This table holds 10 point defects in crystals that contain boron. Each row gives the maximum shift of a host atom, outward shift of the neighbours and gap between filled and empty levels, calculated with PBEsol in Quantum ESPRESSO.

```
crystal    crystal structure                                                                          defect  max. shift of a host atom (Å)  mean outward shift of neighbours (Å)  gap between filled and empty levels (eV)
CaB6                   Pm-3m                                                    Ca vacancy, cell of 55 atoms                          0.009                                -0.004                                     0.000
SrB6                   Pm-3m                                                    Sr vacancy, cell of 55 atoms                          0.010                                -0.009                                     0.000
Al3Ga2BN6               P31m                                             Al-on-Ga antisite, cell of 36 atoms                          0.056                                -0.047                                     3.475
AlBAsN                    Cm  Al-on-As antisite, −1.5% biaxial strain in the (10-10) plane, cell of 36 atoms                          0.116                                 0.080                                     0.000
Al3BAs2P2               P3m1                              As-on-Al antisite (next to 4 As), cell of 32 atoms                          0.121                                 0.119                                     0.000
GaBP2                   P3m1                                P-on-Ga antisite (site 1 of 2), cell of 32 atoms                          0.139                                 0.041                                     0.000
Al3B5N8                   Cm                                B-on-Al antisite (site 2 of 3), cell of 32 atoms                          0.173                                -0.154                                     2.672
Ga2B3N5                   Cm                                       N vacancy (site 2 of 5), cell of 29 atoms                          0.297                                 0.146                                     0.000
BPO4                     I-4                                               P-on-B antisite, cell of 30 atoms                          0.676                                 0.138                                     3.701
In2BSbAs2               Imm2                                              B-on-Sb antisite, cell of 30 atoms                          0.812                                -0.521                                     0.000
```

In this table the maximum shift of a host atom and the outward shift of the neighbours show no clear relation.